Results for films with (11-20) faces that contain germanium: ionisation energy and band gap

The table below lists the ionisation energy and band gap I have calculated so far for 20 films with (11-20) faces that contain germanium, using PBEsol in the unnamed plane-wave code.

```
crystal             crystal structure                    film  ionisation energy (eV)  band gap (eV)
Hg5Ge3Pb2S5(11-20)                  –  9 Å, Pb at the surface                   4.172          0.579
GeSn4Te5(11-20)                  R-3m                   8.8 Å                   4.446          0.370
GeSnTe2(11-20)                    R3m                   8.6 Å                   4.524          0.453
Ge2Sn3C(11-20)                   P3m1                   4.1 Å                   4.555          0.407
Si3Ge(11-20)                      R3m         9.7 Å, H-capped                   4.569          0.922
Hg5Ge3Sn2S5(11-20)                  –  9 Å, Sn at the surface                   4.583          0.555
Ge2Sn(11-20)                     P3m1         6.3 Å, H-capped                   4.592          0.939
SiGe2Pb(11-20)                   P3m1                   8.3 Å                   4.652          0.221
SiGe6C(11-20)                    P3m1                   3.8 Å                   4.686          0.484
Ge3Pb(11-20)                     P3m1                   4.2 Å                   4.694          0.391
GeSn3C2(11-20)                   P3m1                   3.7 Å                   4.822          0.601
MgGeN2(11-20)                    P3m1                   9.6 Å                   4.843          0.836
Ge3Sn(11-20)                     P3m1         6.2 Å, H-capped                   4.943          1.717
GeSn5C4(11-20)                    R3m                   3.7 Å                   4.965          0.727
Ge3TeSeS(11-20)                  P3m1                   4.0 Å                   4.985          1.030
Si3Ge2SnC2(11-20)                P3m1                   3.6 Å                   4.995          0.936
Si6GeC(11-20)                     R3m                   3.7 Å                   5.005          0.497
Si2GeSn(11-20)                   P3m1         4.0 Å, H-capped                   5.415          2.466
CdGeAsP(11-20)                    R3m                   4.1 Å                   5.443          1.060
ZnGeO3(11-20)                     R-3                   7.5 Å                   7.233          1.983
```

ZnGeO3(11-20) comes out with the highest ionisation energy in the table, 7.233 eV, while the lowest ionisation energy, 4.172 eV, belongs to Hg5Ge3Pb2S5(11-20). On the whole, a higher ionisation energy is mostly found in the crystals whose band gap is larger. I note an exception in Ge2Sn(11-20) compared with Si6GeC(11-20): its band gap is larger (0.939 eV versus 0.497 eV), while its ionisation energy is lower (4.592 eV versus 5.005 eV). Another exception comes from Hg5Ge3Pb2S5(11-20) and SiGe2Pb(11-20). Although Hg5Ge3Pb2S5(11-20) has the larger band gap of the two (0.579 eV versus 0.221 eV), its ionisation energy (4.172 eV) is lower than that of SiGe2Pb(11-20) (4.652 eV).